**Results for point defects in crystals that contain oxygen: calculated substitution energy and change in volume per atom**

Calculations with AM05 in SIESTA 5.4.2 provided the substitution energy and change in volume per atom of 9 point defects in crystals that contain oxygen, which are presented in the following table.

\begin{tabular}{lrrrr}
\hline
crystal & crystal structure & defect & substitution energy (eV) & change in volume (\%) \\
\hline
BaNbO3 & P6\_3/mmc & La-doped, cell of 30 atoms & 0.38 & -0.922 \\
Ba3Nb2O8 & R-3m & Hf-doped, cell of 26 atoms & 1.71 & 0.998 \\
LiAg3O2 & Ibam & Zn-doped, cell of 24 atoms & 1.63 & 2.131 \\
Cu2O & Pn-3m & F-doped, cell of 24 atoms & 1.28 & 2.889 \\
RhBO3 & R-3c & Pt-doped, cell of 40 atoms & 2.04 & 1.284 \\
ZnBeO2 & I-42d & Al-doped, cell of 32 atoms & -0.80 & 0.848 \\
Sr2CuO4 & I4/mmm & N-doped, cell of 35 atoms & 4.16 & 0.884 \\
WO3 & P4/ncc & Ta-doped, cell of 32 atoms & -0.64 & 3.648 \\
ZnO & zinc blende & Pt-doped, cell of 32 atoms & 5.62 & 1.468 \\
\hline
\end{tabular}

No clear relation between substitution energy and change in volume per atom is apparent in this table. Defect energies are given for neutral defects, taking the pure elements as the source and sink of exchanged atoms.